Survey of volume per atom and elastic constant C13 across crystals that contain phosphorus

Below are 14 crystals that contain phosphorus. For each, the volume per atom and elastic constant C13 were calculated with PBE, using VASP.

```
crystal	volume per atom (Å³)	C13 (GPa)
Al2PN (P-4m2)	15.054	95
GaBP2 (P-4m2)	15.905	65
Al3AsPN (P3m1)	17.987	52
GaBP2 (R3m)	16.087	44
Al2GaInP4 (R3m)	22.176	37
Al4GaAs4P (R3m)	23.016	33
Al4SbAs2P (P3m1)	24.384	31
Ga5InAs3P3 (P3m1)	23.179	30
AlInSbP (P3m1)	27.953	27
Sr4P2O (I4/mmm)	26.791	25
Li3PSe4 (I-42m)	23.464	23
BP (wurtzite)	11.744	23
CsAu3PCl (P3m1)	32.764	6
SiSnP2 (P3m1)	28.158	1
```

Of all entries, Al2PN has the highest elastic constant C13 (95 GPa). At the other end stands SiSnP2, with 1 GPa. The volume per atom and the elastic constant C13 tend to move in opposite directions. Where the volume per atom is larger, the elastic constant C13 is mostly lower. Not every pair follows this. Al4GaAs4P has a volume per atom of 23.016 Å³, and BP one of 11.744 Å³. The elastic constant C13 of Al4GaAs4P is higher, however, at 33 GPa compared with 23 GPa.